# Table of basal-plane lattice thermal conductivity at 300 K, transverse speed of sound and estimated Vickers hardness for crystals that contain phosphorus

The table covers 10 crystals that contain phosphorus. For each one it lists the basal-plane lattice thermal conductivity at 300 K, transverse speed of sound and estimated Vickers hardness, as calculated in the unnamed code with PBEsol.

| crystal | basal-plane lattice thermal conductivity at 300 K (W/(m K)) | transverse speed of sound (km/s) | estimated Vickers hardness (GPa) |
|---|---|---|---|
| Ga6Sb2AsP3 (P3m1) | 20 | 2.859 | 6 |
| Al6SbP5 (P3m1) | 33 | 3.793 | 6 |
| Ga4SbAs2P (R3m) | 22 | 2.727 | 6 |
| AlIn5As3P3 (P3m1) | 22 | 2.517 | 5 |
| Al6SbAs3P2 (P3m1) | 30 | 3.309 | 6 |
| Al5As3P2 (R3m) | 48 | 3.617 | 6 |
| Al3In2As2P3 (R3m) | 24 | 3.047 | 6 |
| Ga3In2As2P3 (R3m) | 19 | 2.794 | 6 |
| Al5Sb3P2 (R3m) | 23 | 3.024 | 5 |
| AlGa4P5 (R3m) | 61 | 3.683 | 8 |

As a rule, the crystals with a higher basal-plane lattice thermal conductivity at 300 K also have a higher transverse speed of sound, though the rule is not strict. AlIn5As3P3 and Ga3In2As2P3 run against this: AlIn5As3P3 has the higher basal-plane lattice thermal conductivity at 300 K (22 W/(m K) against 19 W/(m K)), yet its transverse speed of sound is lower (2.517 km/s against 2.794 km/s). The mean basal-plane lattice thermal conductivity at 300 K is 34 W/(m K) for the 7 crystals that contain aluminium and 20 W/(m K) for all the others.